Computed band gap, ionisation energy and electron affinity for single layers

We calculated the band gap, ionisation energy and electron affinity of 12 single layers with HSE06@PBE, using GPAW 26.7.0. The results are given in the table. We took the structures from earlier relaxations with PBE+D3(BJ).

| crystal | band gap (eV) | ionisation energy (eV) | electron affinity (eV) |
|---|---|---|---|
| HfSe2 | 1.3 | 5.9 | 4.598 |
| BiSb3Te2Se4 | 1.4 | 5.8 | 4.425 |
| HfSn2Se6 | 1.0 | 6.3 | 5.301 |
| GeAsSe | 2.7 | 6.2 | 3.445 |
| TeO2 | 3.7 | 6.7 | 3.085 |
| GeP | 2.3 | 6.0 | 3.613 |
| CaH2O2 | 5.3 | 6.3 | 0.990 |
| BiAsN2F2 | 3.3 | 6.7 | 3.369 |
| HC | 4.4 | 5.4 | 1.044 |
| ZnWO4 | 5.5 | 9.0 | 3.515 |
| WSe2 | 2.2 | 5.3 | 3.100 |
| SnS2 | 2.4 | 7.3 | 4.938 |

At 5.301 eV, the electron affinity of HfSn2Se6 is the largest in the set. The electron affinity of CaH2O2 is the smallest, at 0.990 eV. There is a tendency for the electron affinity to decrease as the band gap increases. The tendency does not hold for ZnWO4 and TeO2. Although the band gap of ZnWO4 is larger (5.5 eV against 3.7 eV), its electron affinity is larger (3.515 eV against 3.085 eV).